Formation energy and density of states near the Fermi level of crystals of space group P4mm that contain phosphorus

The table lists the formation energy and density of states near the Fermi level of 15 crystals of space group P4mm that contain phosphorus, calculated with PBE in GPAW. A calculated result does not establish that a crystal can be made, and some of the crystals considered here exist only on paper.

| crystal | formation energy (eV/atom) | DOS within 0.2 eV of the Fermi level (states/eV per atom) |
|---|---|---|
| Zn2GeSbP | 0.19 | 0.33 |
| Zn2SnSbP | 0.11 | 0.33 |
| Zn2HgSbP | 0.10 | 0.37 |
| Zn2HgAsP | 0.08 | 0.37 |
| Zn2CdSbP | 0.07 | 0.37 |
| Zn2CdAsP | -0.02 | 0.23 |
| MgZn2SbP | -0.09 | 0.29 |
| Na2Re2AsP | -0.13 | 0.50 |
| LaB5P | -0.17 | 0.28 |
| Ba2Pd4Bi3P | -0.56 | 0.56 |
| BaNi2AsP | -0.64 | 0.78 |
| Ba2Pd4Sb3P | -0.70 | 0.50 |
| BaPd2SbP | -0.73 | 0.36 |
| SrPd2AsP | -0.77 | 0.35 |
| BaPd2AsP | -0.78 | 0.32 |

No crystal in the table exceeds the density of states near the Fermi level of BaNi2AsP, which is 0.78 states/eV per atom, and none falls below that of Zn2CdAsP, which is 0.23 states/eV per atom. Sorted by formation energy, the crystals show no systematic order in density of states near the Fermi level.